Germanium-doped crystals that contain carbon: distance to the site's neighbours and density of states near the Fermi level

The table gives distance to the site's neighbours and density of states near the Fermi level for 11 germanium-doped crystals that contain carbon, calculated with PBEsol in the unnamed plane-wave code.

<table>
<tr><th>crystal</th><th>crystal structure</th><th>defect</th><th>mean distance to neighbours (Å)</th><th>DOS within 0.4 eV of the Fermi level (states/eV per atom)</th></tr>
<tr><td>YC2</td><td>I4/mmm</td><td>Ge-doped, cell of 24 atoms</td><td>1.81</td><td>0.26</td></tr>
<tr><td>Ta2GaC</td><td>P6_3/mmc</td><td>Ge-doped, cell of 32 atoms</td><td>2.38</td><td>0.40</td></tr>
<tr><td>TiC</td><td>rock salt</td><td>Ge-doped, cell of 54 atoms</td><td>2.34</td><td>0.18</td></tr>
<tr><td>GaMo2C</td><td>P6_3/mmc</td><td>Ge-doped, cell of 32 atoms</td><td>2.87</td><td>0.57</td></tr>
<tr><td>VGaC2</td><td>P3m1</td><td>Ge-doped, cell of 32 atoms</td><td>1.99</td><td>0.39</td></tr>
<tr><td>Ti5Al2C3</td><td>R-3m</td><td>Ge-doped, cell of 40 atoms</td><td>2.94</td><td>0.34</td></tr>
<tr><td>Ti4HgPbC2</td><td>P-6m2</td><td>Ge-doped, cell of 32 atoms</td><td>3.02</td><td>0.49</td></tr>
<tr><td>Nb2GaC</td><td>P6_3/mmc</td><td>Ge-doped, cell of 32 atoms</td><td>2.95</td><td>0.41</td></tr>
<tr><td>TaC</td><td>rock salt</td><td>Ge-doped, cell of 54 atoms</td><td>2.43</td><td>0.31</td></tr>
<tr><td>Nb2WSi3C6</td><td>P3m1</td><td>Ge-doped, cell of 48 atoms</td><td>2.20</td><td>0.29</td></tr>
<tr><td>ThAl4C4</td><td>I4/m</td><td>Ge-doped, cell of 27 atoms</td><td>2.00</td><td>0.08</td></tr>
</table>

- Where the distance to the site's neighbours is larger, the density of states near the Fermi level is mostly higher too.
- An exception is Ge-doped TiC. Its distance to the site's neighbours, 2.34 Å, is larger than that of Ge-doped VGaC2, 1.99 Å, but its density of states near the Fermi level, 0.18 states/eV per atom, is lower than the 0.39 states/eV per atom of Ge-doped VGaC2.
- Density of states near the Fermi level values of 0.34 states/eV per atom for Ge-doped Ti5Al2C3 and 0.40 states/eV per atom for Ge-doped Ta2GaC give another exception: the density of states near the Fermi level of Ge-doped Ti5Al2C3 is lower, although its distance to the site's neighbours is larger (2.94 Å against 2.38 Å).
- Of all entries, Ge-doped Ti4HgPbC2 has the largest distance to the site's neighbours (3.02 Å) and Ge-doped YC2 the smallest (1.81 Å).